Density of states near the Fermi level and change in volume per atom: point defects in crystals that contain silver

Here are 11 point defects in crystals that contain silver. The density of states near the Fermi level and change in volume per atom in each row come from PBEsol calculations run in VASP.

```
crystal	crystal structure	defect	DOS within 0.4 eV of the Fermi level (states/eV per atom)	change in volume (%)
Ag3Au3Sn2	P-6m2	Bi-doped, cell of 24 atoms	0.3	1.513
Ag	P6_3/mmc	Pb-doped, cell of 36 atoms	0.3	1.445
InAgSe2	R-3m	Pb-doped, cell of 28 atoms	0.3	1.202
Al4Ag3	I4/mmm	Cd-doped, cell of 35 atoms	0.3	0.802
YAgAu4	F-43m	Cd-doped, cell of 24 atoms	0.5	0.728
AgPtRu2	P3m1	5.56% Au	0.7	0.613
CuAg	R-3m	Zn-doped, cell of 32 atoms	0.3	0.452
AgW4	I4/mmm	Au-doped, cell of 25 atoms	0.8	0.076
CuAg5Sn2	Pm	20% Au, +0.8% biaxial strain in the (001) plane	0.3	-0.108
AgInTe2	R-3m	Mg-doped, cell of 28 atoms	0.5	-0.678
Li4CuAgBi2	R3m	12.5% Sn	0.1	-1.589
```

Knowing the change in volume per atom of a crystal in this table tells us little about its density of states near the Fermi level.